### Computed volume per atom and density of crystals that contain vanadium

Recorded below are the volume per atom and density of 8 crystals that contain vanadium. Every value was calculated with MACE-MPA-0 using MACE.

| crystal | volume per atom (Å³) | density (g/cm³) |
|---|---|---|
| HfVCN (P4/mmm) | 10.771 | 9.8 |
| ZrVCu6 (Pmm2) | 13.618 | 8.0 |
| V2Mn3Ga2Co (R3m) | 12.264 | 7.9 |
| ZrV4N5 (Immm) | 9.458 | 6.4 |
| TaNbV2O8 (Pmmm) | 11.575 | 6.0 |
| TaVSb2O10 (Cm) | 13.705 | 5.5 |
| ZrVSi4 (P2) | 14.526 | 4.8 |
| VO2 (Pbcn) | 10.286 | 4.5 |

Whether the volume per atom is high or low tells little about the density of these crystals. The density equals the mean atomic mass divided by the volume per atom. With the mass in u and the volume in Å³, the quotient is multiplied by 1.6605 to give g/cm³.